## Volume per atom and density of crystals that contain silicon

18 crystals that contain silicon were calculated with PBE in VASP 6.6.1. The table gives their volume per atom and density.

```
crystal    structure  volume per atom (Å³)  density (g/cm³)
SiO2        P6_3/mmc                  17.3              1.9
Si2C           F-43m                  17.8              2.1
Si5Ge         P4/mmm                  26.1              2.3
SiF             Cmmm                  17.0              2.3
Si3B4          Fm-3m                  12.1              2.5
TiSi     zinc blende                  24.2              2.6
Ga2SiS          Pmmm                  31.7              2.6
ScSi2         P4/mmm                  20.2              2.8
SiB              P-1                  11.1              2.9
SiS3            R-3c                  17.3              3.0
ZrSi7          Fm-3m                  15.3              3.9
Si2Ge3          P4mm                  21.5              4.2
Zr4Si3        P6/mmm                  21.4              5.0
Zr4Si3         I-43m                  19.2              5.5
PdIrSi4         Cmmm                  18.7              6.1
WSiS2N        P4/mmm                  14.5              6.7
WSi2          I4_1md                  16.5              8.1
Ta3Si2          R-3m                  17.5             11.3
```

Knowing the volume per atom of an entry says little about its density in this table. Mean atomic mass in u divided by volume per atom in Å³, times 1.6605, gives the density in g/cm³. Similar volume per atom does not mean similar density: Si2C and Ta3Si2 have 17.8 Å³ and 17.5 Å³, yet 2.1 g/cm³ and 11.3 g/cm³. Of all entries, Ga2SiS reaches the largest volume per atom (31.7 Å³), while SiB has the smallest (11.1 Å³).

Densities calculated with PBE are usually slightly too low, because the volumes come out slightly larger than measured.